I ran revPBE calculations in VASP 6.6.1 for 12 crystals of space group R-3m, and the table gives the volume per atom, lattice parameter c and density that came out of them. The mean atomic mass is not a result of the calculations. It follows from the formula.

```
crystal	volume per atom (Å³)	mean atomic mass (u)	c (Å)	density (g/cm³)
SiSn	28.4	73	21.593	4.29
Zr2SiC	16.4	56	20.154	5.63
Ta2SiC	14.3	100	19.883	11.66
Nb2SiC	14.6	56	19.597	6.44
SiGe	22.5	50	19.574	3.72
V2SiC	11.8	35	19.208	5.01
TiSnC2	12.1	48	15.807	6.53
Si3Pb3N8	12.1	58	15.465	8.02
Zr3Si3N8	11.2	34	15.342	4.97
Zr2Si3GeN8	10.6	32	14.740	5.04
ZrSi3Ge2N8	10.1	31	14.584	5.07
Si3Ge3N8	9.4	30	14.042	5.23
```

The largest lattice parameter c in the table belongs to SiSn, at 21.593 Å, and the smallest to Si3Ge3N8, at 14.042 Å. A larger lattice parameter c usually goes with a larger volume per atom here. The tendency does not hold for Ta2SiC and SiGe. The lattice parameter c of Ta2SiC is 19.883 Å and that of SiGe is 19.574 Å, but the volume per atom of Ta2SiC, 14.3 Å³, is smaller than the 22.5 Å³ of SiGe. The lattice parameter c of Nb2SiC (19.597 Å) is close to that of SiGe (19.574 Å). Their volumes per atom, however, differ clearly, at 14.6 Å³ and 22.5 Å³.